For 8 crystals that contain cobalt we have calculated the formation energy, mean nearest-neighbour distance and density with LDA, using SIESTA, and the results are collected in the following table. One column stands apart: the mean atomic mass is fixed by the formula and is not a result of the calculations.

| crystal | structure | formation energy (eV/atom) | mean atomic mass (u) | mean nearest-neighbour distance (Å) | density (g/cm³) |
|---|---|---|---|---|---|
| Co2NiSi6 | Immm | -0.595 | 38.3 | 2.28 | 5.14 |
| Co3S4 | Fd-3m | -0.758 | 43.6 | 2.12 | 5.36 |
| Co4Si3Ge | R3 | -0.648 | 49.1 | 2.30 | 7.65 |
| Co2SiGe | P2_1 | -0.501 | 54.6 | 2.31 | 8.21 |
| LiScCo4Se8 | F-43m | -0.494 | 65.7 | 2.38 | 5.92 |
| Co3Mo3SiGe2 | P-6 | -0.270 | 70.9 | 2.36 | 9.29 |
| CoTe2 | CdI2 type | -0.129 | 104.7 | 2.52 | 8.07 |
| InCo3Au3Sn | Pmm2 | 0.365 | 125.2 | 2.49 | 12.74 |

- The density spans a range from 5.14 g/cm³ for Co2NiSi6 up to 12.74 g/cm³ for InCo3Au3Sn.
- A higher mean atomic mass mostly goes together with a higher density in this table, although some crystals depart from this.
- Exceptions exist, and LiScCo4Se8 and Co4Si3Ge provide one. Although LiScCo4Se8 has the higher mean atomic mass of the two, 65.7 u against 49.1 u, its density of 5.92 g/cm³ is lower than that of Co4Si3Ge, 7.65 g/cm³.
- The atoms of LiScCo4Se8 are heavier than those of Co4Si3Ge, yet LiScCo4Se8 is less dense. The explanation is that each atom takes up more room, 18.433 Å³ against 10.648 Å³, and since density is mean atomic mass over volume per atom, the volume wins.

Calculations of this kind do not show whether all of these crystals can be made, and some of them exist only on paper.